The volume per atom, formation energy and density of crystals of three elements, calculated

For 8 crystals of three elements, the table shows volume per atom, formation energy and density. These are results of PBEsol calculations run in VASP 6.6.1. The column of mean atomic mass needs no calculation, only the formula.

| crystal | structure | volume per atom (Å³) | mean atomic mass (u) | formation energy (eV/atom) | density (g/cm³) |
|---|---|---|---|---|---|
| Zn3CdAu4 | R-3m | 16.321 | 137.05 | -0.11 | 13.9 |
| AgPd2Sn | F-43m | 16.414 | 109.86 | -0.29 | 11.1 |
| Hf2Nb3N5 | R-3m | 10.818 | 70.57 | -1.54 | 10.8 |
| SrCd2O3 | Immm | 14.868 | 60.07 | -1.60 | 6.7 |
| V6NiSi | P-4m2 | 12.406 | 49.05 | -0.34 | 6.6 |
| Ga5In3C6 | Pm | 14.299 | 54.65 | 0.76 | 6.3 |
| RbTlH2 | P4/mmm | 19.553 | 72.97 | 0.20 | 6.2 |
| CdSnSb2 | Amm2 | 34.448 | 118.66 | 0.05 | 5.7 |

Crystals with a larger volume per atom mostly have a higher mean atomic mass as well. Ga5In3C6 goes against this. Its volume per atom is larger than that of Hf2Nb3N5 (14.299 Å³ against 10.818 Å³), yet its mean atomic mass is lower (54.65 u against 70.57 u). The same holds for RbTlH2 compared with Zn3CdAu4. The volume per atom of RbTlH2, 19.553 Å³, is larger than the 16.321 Å³ of Zn3CdAu4, yet its mean atomic mass, 72.97 u, is lower than 137.05 u.